Films that contain oxygen: band gap, surface energy and mean nearest-neighbour distance

Here are 11 films that contain oxygen. For each I give the band gap, surface energy and mean nearest-neighbour distance as I calculated them at the PBE level with CP2K.

```
crystal          crystal structure    film  band gap (eV)  surface energy (J/m²)  mean nearest-neighbour distance (Å)
Ba2PbO4(001)                I4/mmm  20.1 Å           1.03                   0.54                                2.347
HfSiO(100)                  P4/nmm   4.9 Å           0.00                   1.38                                2.207
Rh2O3(0001)                   R-3c   7.0 Å           0.30                   1.23                                1.996
AlInCdO4(11-20)                R3m   8.4 Å           1.05                   0.78                                1.989
TaWO4(100)                    Cmmm  14.0 Å           0.00                   1.22                                1.974
IrO2(100)                   rutile  11.4 Å           0.00                   2.00                                1.967
Ta2O5(010)                    Pmmn   6.5 Å           1.87                   0.70                                1.927
TiIrO4(010)                 P2_1/c   7.3 Å           0.00                   1.42                                1.914
TiO2(100)                   rutile  11.6 Å           2.01                   0.63                                1.886
SiGeO4(110)                 I4_1md   4.3 Å           2.82                   0.80                                1.756
SiO2(110)                   rutile  12.0 Å           3.77                   1.12                                1.740
```

Split by whether they contain silicon, the crystals give mean band gaps of 2.20 eV (those 3) and 0.78 eV (the rest). I see a general trend: a higher surface energy usually comes with a smaller band gap. I'd point out SiO2(110) and Ba2PbO4(001) as a counterexample. SiO2(110) has a surface energy of 1.12 J/m² and Ba2PbO4(001) one of 0.54 J/m², while their band gaps are 3.77 eV and 1.03 eV, so the band gap of SiO2(110) is larger.